For 14 crystals of space group Immm, the minimum optical phonon frequency and shear modulus were calculated with PET-OMat-S, using UPET 0.3.1, and the results are collected in the following table.

```
crystal      min. optical phonon at Γ (cm⁻¹)  shear modulus (GPa)
Y2Ni2Ge                                117.6                35.50
Ni2RuSi6                               109.6                45.22
Ag2Mo                                   90.3                36.00
Ta2VC3                                  87.0               174.69
Ta2NbC3                                106.3               173.82
Ca2Hf2SnCl5                             44.8                19.28
Nb2MoSi6                               181.2               131.34
TaNb2C3                                118.0               167.09
Zn2Cu3                                  88.3                37.52
AlRu3                                   17.6               114.90
TiIr2WO8                                95.6                93.00
NiAg2                                  118.7                31.86
KNaCr2F8                                91.9                18.86
YSc4N5                                 147.3               140.61
```

For this set, the minimum optical phonon frequency and the shear modulus appear to be unrelated. The minimum optical phonon frequency of Ta2VC3, 87.0 cm⁻¹, lies close to that of Zn2Cu3, 88.3 cm⁻¹. The shear modulus, however, is 174.69 GPa for Ta2VC3 and 37.52 GPa for Zn2Cu3. Calculations of this kind do not show whether all of these crystals can be made, and some of them exist only on paper.